# Band gaps of crystals that contain arsenic

The table lists band gaps for 10 crystals that contain arsenic, calculated with r2SCAN+rVV10 in VASP. The crystal structures used here had been relaxed beforehand with r2SCAN. The mean atomic mass in the table comes from the formula of each crystal rather than from the calculations.

| crystal | structure | band gap (eV) | mean atomic mass (u) |
|---|---|---|---|
| In2BSbAs2 | I-4m2 | 0.000 | 85.3 |
| Nb2AsP | Cm | 0.000 | 72.9 |
| GaIn2Sb2As | I-4m2 | 0.000 | 103.0 |
| TaNbAsP | Imm2 | 0.000 | 94.9 |
| Ga4B2SbAsP4 | C222 | 0.355 | 51.8 |
| Ga4SbAs2P | P-42m | 0.498 | 72.7 |
| Ga2BAsP2 | I-4m2 | 0.665 | 47.9 |
| Al2AsP | P3m1 | 1.629 | 40.0 |
| Al2GaAs3 | Imm2 | 1.734 | 58.1 |
| AsNO | Cc | 3.051 | 35.0 |

Crystals with a higher mean atomic mass tend to have a smaller band gap, though not in every case. The comparison of Al2GaAs3 with Ga2BAsP2 runs against the tendency: the mean atomic mass of Al2GaAs3 is higher (58.1 u against 47.9 u), whereas its band gap is larger (1.734 eV against 0.665 eV). The 4 crystals that contain antimony have a mean band gap of 0.213 eV, compared with 1.180 eV for the others.